Listed below are 15 point defects in crystals that contain silicon together with their maximum gap near the Fermi level and maximum shift of a host atom. These quantities were computed with LDA, and the calculations were run in the unnamed plane-wave code.

```
crystal,crystal structure,defect,max. gap near the Fermi level (eV),max. shift of a host atom (Å)
Si7SnC8,F-43m,"H interstitial, cell of 33 atoms",1.1,0.203
Si3Ge3N8,Imm2,"N vacancy (site 2 of 4), cell of 27 atoms",1.4,0.141
Si2Ge,Cm,"Ge-on-Si antisite (site 2 of 8), cell of 24 atoms",0.4,0.033
Si3SnC4,P-43m,"Si-on-C antisite, cell of 64 atoms",1.0,0.269
MgSiO3,R-3,"Si-on-Mg antisite, cell of 40 atoms",3.6,0.193
HfSi2GeSn2N8,Pm,"N vacancy (site 5 of 8), cell of 27 atoms",0.5,0.277
Li2SiO3,Cmc2_1,"O interstitial, cell of 49 atoms",4.1,0.708
SiGe3,C2/m,"Si-on-Ge antisite (site 1 of 3), cell of 32 atoms",0.3,0.038
Si7Ge8Sn,F-43m,"Ge-on-Si antisite (site 1 of 2), cell of 32 atoms",0.3,0.038
Si5GeN8,I-4,"Si vacancy (site 2 of 2), cell of 55 atoms",3.0,0.266
Hf2SiSnO8,I-4m2,"Hf vacancy (8-fold site), cell of 23 atoms",2.2,0.402
Si11Sn,R3,"Li interstitial, cell of 49 atoms",0.2,0.087
SiSn3C4,P-43m,"Sn-on-Si antisite, cell of 32 atoms",1.6,0.227
SiO2,P3_121,"O interstitial, cell of 28 atoms",4.9,0.891
SiGe2SnO8,C2/m,"O vacancy (next to 2 Ge and 1 Si), cell of 35 atoms",1.9,0.441
```

The values of the maximum gap near the Fermi level span the interval between 0.2 eV, found for the Li interstitial in Si11Sn, and 4.9 eV, found for the O interstitial in SiO2. The table shows a tendency for the maximum gap near the Fermi level to increase along with the maximum shift of a host atom, such that crystals with a larger maximum shift of a host atom mostly have a larger maximum gap near the Fermi level. The N vacancy in HfSi2GeSn2N8 and the Si-on-Mg antisite in MgSiO3 do not follow the tendency. The maximum shift of a host atom is 0.277 Å for the N vacancy in HfSi2GeSn2N8 and 0.193 Å for the Si-on-Mg antisite in MgSiO3, so larger for the N vacancy in HfSi2GeSn2N8, while the maximum gap near the Fermi level of the N vacancy in HfSi2GeSn2N8 (0.5 eV) is smaller than that of the Si-on-Mg antisite in MgSiO3 (3.6 eV). On average, the maximum gap near the Fermi level is 3.3 eV for the 5 crystals that contain oxygen and 1.0 eV for the others. The crystals the Si-on-C antisite in Si3SnC4 and the Si vacancy in Si5GeN8 are almost equal in maximum shift of a host atom (0.269 Å and 0.266 Å) but distinctly different in maximum gap near the Fermi level (1.0 eV and 3.0 eV).